Using VASP with MS2, I calculated the minimum direct gaps of 21 crystals that contain germanium, as listed below. I used structures that had been relaxed beforehand with PBEsol. Unlike the other columns, the mean atomic mass came from the formula alone.

```
crystal       structure  minimum direct gap (eV)  mean atomic mass (u)
GePb4Te4Se          R3m                      0.5                   149
Ge6Te5S              P1                      0.6                    92
Ge2TeSe            R-3m                      0.2                    88
ZrGePb2O6          Amm2                      2.6                    67
Rb2Ge2Br3Cl3      P-4m2                      0.5                    66
Si3Ge2Sn           Imm2                      0.6                    58
YTaGe2O6          Fm-3m                      1.4                    51
GeSnO4             Cmmm                      1.3                    43
MgGeP2           Pna2_1                      2.1                    40
Zr3GeO8            C2/m                      2.6                    40
Ge3N4             I-43d                      2.0                    39
HfSi2GeO8         I-4m2                      1.9                    36
Ge2SiN4              Cc                      3.0                    33
TiGe2O6              C2                      4.6                    32
MgGeN2             P3m1                      0.3                    31
Si4GeSnO12           C2                      4.1                    28
SiGeO4               P2                      4.5                    27
SiGeO4           P6_3mc                      4.7                    27
Mg2TiGeO6            R3                      3.7                    27
Si4GeC5             I-4                      2.4                    25
Si3GeO8            C2/m                      4.5                    24
```

SiGeO4 (P6_3mc) had the largest minimum direct gap in the table (4.7 eV), and Ge2TeSe had the smallest minimum direct gap (0.2 eV). Crystals with a higher mean atomic mass mostly had a smaller minimum direct gap. One exception was ZrGePb2O6: its mean atomic mass was higher than that of MgGeN2 (67 u against 31 u), yet its minimum direct gap was larger (2.6 eV against 0.3 eV). With almost equal mean atomic mass, 67 u for ZrGePb2O6 and 66 u for Rb2Ge2Br3Cl3, the two still differed clearly in minimum direct gap, 2.6 eV against 0.5 eV. Taking only the 3 crystals that contain tellurium, I got a mean minimum direct gap of 0.4 eV. The others gave a mean of 2.6 eV.